**Calculated values of density of states near the Fermi level and defect formation energy for point defects in crystals that contain tungsten**

This table gives the density of states near the Fermi level and defect formation energy of 9 point defects in crystals that contain tungsten. All values were calculated with r2SCAN+rVV10 using the unnamed plane-wave code.

| crystal | crystal structure | defect | DOS within 0.4 eV of the Fermi level (states/eV per atom) | defect formation energy (eV) |
|---|---|---|---|---|
| TaWSe2S2 | P3m1 | Se vacancy (next to 3 Ta), cell of 23 atoms | 0.193 | 2.42 |
| TaW3Te4Se4 | P3m1 | Te-on-Se antisite (site 1 of 4), cell of 36 atoms | 0.212 | 0.63 |
| NbW2MoS8 | P-6m2 | S-on-W antisite, cell of 36 atoms | 0.276 | 6.41 |
| NbW3Se8 | P-6m2 | W-on-Se antisite (site 2 of 4), cell of 36 atoms | 0.311 | 5.89 |
| W2Mo2Te7Se | Pm | Te vacancy (site 5 of 7), cell of 23 atoms | 0.336 | 2.89 |
| WMo7N8 | Pmm2 | Mo vacancy (site 5 of 5), cell of 31 atoms | 0.367 | 0.06 |
| W3Mo2N5 | Cm | B interstitial, cell of 31 atoms | 0.386 | 2.68 |
| WMoC | P2_12_12 | C vacancy (next to 4 Mo and 2 W), cell of 23 atoms | 0.502 | 0.94 |
| NbWSe4 | P-6m2 | W vacancy, cell of 23 atoms | 0.672 | 4.82 |

The densities of states near the Fermi level show no clear dependence on the defect formation energies in this table. Of the crystals in the table, the W vacancy in NbWSe4 has the highest density of states near the Fermi level (0.672 states/eV per atom) and the Se vacancy in TaWSe2S2 the lowest (0.193 states/eV per atom). I treat all defects as neutral, and the reference for exchanged atoms is the pure elements.